In the following table, 7 point defects in crystals that contain platinum are compared by their distance to the site's neighbours and change in volume per atom, each value calculated with PET-MAD-S 1.6 in UPET.

```json
[
  {"crystal": "Ga7Pt3", "crystal structure": "Im-3m", "defect": "Ge-doped, cell of 40 atoms", "mean distance to neighbours (Å)": 2.5923, "change in volume (%)": 0.1},
  {"crystal": "PtTe2", "crystal structure": "CdI2 type", "defect": "P-doped, cell of 27 atoms", "mean distance to neighbours (Å)": 2.4580, "change in volume (%)": -1.9},
  {"crystal": "Pt3IrSi2Ge2", "crystal structure": "Pm", "defect": "25% As", "mean distance to neighbours (Å)": 2.7165, "change in volume (%)": 0.7},
  {"crystal": "Li2Ga4PtRh", "crystal structure": "R-3m", "defect": "14.3% Pd, +2% biaxial strain in the (0001) plane", "mean distance to neighbours (Å)": 2.7099, "change in volume (%)": 0.1},
  {"crystal": "Ga2Pt", "crystal structure": "I4/mmm", "defect": "6.25% Zn, −0.8% biaxial strain in the (001) plane", "mean distance to neighbours (Å)": 2.5923, "change in volume (%)": -0.1},
  {"crystal": "Al2Pt", "crystal structure": "antifluorite", "defect": "Ge-doped, cell of 24 atoms", "mean distance to neighbours (Å)": 2.5694, "change in volume (%)": 0.2},
  {"crystal": "Ni3PtSi8", "crystal structure": "P4/mmm", "defect": "Fe-doped, cell of 24 atoms", "mean distance to neighbours (Å)": 2.2989, "change in volume (%)": -0.7}
]
```

A tendency can be seen for the distance to the site's neighbours to be larger in crystals whose change in volume per atom is larger. An exception to the tendency is found in Ge-doped Al2Pt and Ge-doped Ga7Pt3, where the change in volume per atom is larger for Ge-doped Al2Pt (0.2 % versus 0.1 %) while the distance to the site's neighbours of Ge-doped Al2Pt is smaller (2.5694 Å versus 2.5923 Å). Among these crystals, the largest change in volume per atom belongs to Pt3IrSi2Ge2 with 25% As (0.7 %) and the smallest change in volume per atom to P-doped PtTe2 (-1.9 %).